## Computed mean nearest-neighbour distance, Poisson's ratio, bulk modulus and shear modulus for crystals that contain germanium

Calculations with PET-OMat-S+D3(BJ) in UPET 0.3.1 provided the mean nearest-neighbour distance, Poisson's ratio, bulk modulus and shear modulus of 13 crystals that contain germanium, which are listed in the table below. These calculations leave open whether every crystal listed can be made, and several exist only on paper.

| crystal | structure | mean nearest-neighbour distance (Å) | Poisson's ratio | bulk modulus (GPa) | shear modulus (GPa) |
|---|---|---|---|---|---|
| Zr3Ge3N8 | R3 | 1.8990 | 0.139 | 58 | 54.7 |
| Si3Ge3N8 | R-3m | 1.8857 | 0.190 | 266 | 207.6 |
| GeSn3Se4S4 | P3m1 | 2.5703 | 0.275 | 36 | 19.1 |
| Hf2GeN4 | Imma | 2.0337 | 0.284 | 189 | 95.6 |
| GeSn3S8 | I-42m | 2.3510 | 0.285 | 31 | 15.7 |
| Cd2GeSnAsP3 | P1 | 2.4275 | 0.294 | 63 | 30.2 |
| GeSnSe2S2 | Pm | 2.5314 | 0.297 | 38 | 18.0 |
| Zr3Si6Ge3N16 | P1 | 1.7742 | 0.300 | 155 | 71.4 |
| GeSnSe3S | P3m1 | 2.6144 | 0.301 | 42 | 19.4 |
| Ge3SeS5 | P3m1 | 2.4343 | 0.301 | 44 | 20.1 |
| Mg2Ge2Sb3As | C2 | 2.5710 | 0.315 | 45 | 18.9 |
| MgGeSbAs | I2_12_12_1 | 2.5524 | 0.322 | 48 | 19.4 |
| HfPtGe | half-Heusler | 2.6506 | 0.343 | 170 | 59.7 |

In general, a higher Poisson's ratio goes with a larger mean nearest-neighbour distance, although the trend is not strict. Zr3Si6Ge3N16 and GeSn3Se4S4 run against this tendency. Zr3Si6Ge3N16 has the higher Poisson's ratio of the two (0.300 and 0.275), while its mean nearest-neighbour distance is smaller (1.7742 Å and 2.5703 Å).